# Maximum gap near the Fermi level and maximum atomic spin moment of selected point defects in crystals that contain oxygen

We report the maximum gap near the Fermi level and maximum atomic spin moment of 14 point defects in crystals that contain oxygen. All values were obtained from PBE calculations performed with Quantum ESPRESSO 7.5. The crystal structures were relaxed beforehand with PBEsol.

| crystal | crystal structure | defect | max. gap near the Fermi level (eV) | max. spin moment of an atom (μB) |
|---|---|---|---|---|
| YAlO3 | R32 | H interstitial, cell of 41 atoms | 3.64 | 0.08 |
| Na2TaNbO6 | R3 | Hf-doped, cell of 40 atoms | 4.25 | 0.10 |
| LuYTa2O8 | P2 | Ti-doped, cell of 24 atoms | 3.66 | 0.12 |
| LuYO3 | P3m1 | Ba-doped, +1% biaxial strain in the (0001) plane, cell of 30 atoms | 4.38 | 0.12 |
| BaSb2O6 | P-31m | Hf-doped, cell of 27 atoms | 2.96 | 0.13 |
| YTaO4 | P2/c | 25% Hf | 3.45 | 0.13 |
| Si2GeO6 | C2 | Bi-doped, cell of 36 atoms | 3.21 | 0.15 |
| BaSnO3 | cubic perovskite | Tl-doped, cell of 40 atoms | 0.60 | 0.26 |
| ZrO2 | Pca2_1 | 25% Nb | 2.98 | 0.40 |
| Ta2O5 | Pbam | As-doped, cell of 28 atoms | 0.93 | 0.40 |
| BaSrHf2O6 | Cmmm | 16.7% N | 2.46 | 0.59 |
| Zr3HfO8 | P-4m2 | 12.5% N | 1.21 | 0.62 |
| LiNbO3 | R3c | Nb vacancy, cell of 39 atoms | 2.02 | 0.82 |
| LiTaO3 | R3c | Ru-doped, cell of 40 atoms | 1.12 | 1.40 |

Of all entries, Ru-doped LiTaO3 shows the largest maximum atomic spin moment, 1.40 μB, whereas the maximum atomic spin moment of the H interstitial in YAlO3, 0.08 μB, is the smallest. With some exceptions, the crystals with a larger maximum gap near the Fermi level show a smaller maximum atomic spin moment.

This tendency is not without exceptions. Although the Nb vacancy in LiNbO3 has the larger maximum gap near the Fermi level (2.02 eV against 0.60 eV for Tl-doped BaSnO3), its maximum atomic spin moment of 0.82 μB is larger than that of Tl-doped BaSnO3, 0.26 μB. Crystals that contain yttrium, 4 in number, show a mean maximum atomic spin moment of 0.11 μB, whereas the others show a mean of 0.49 μB.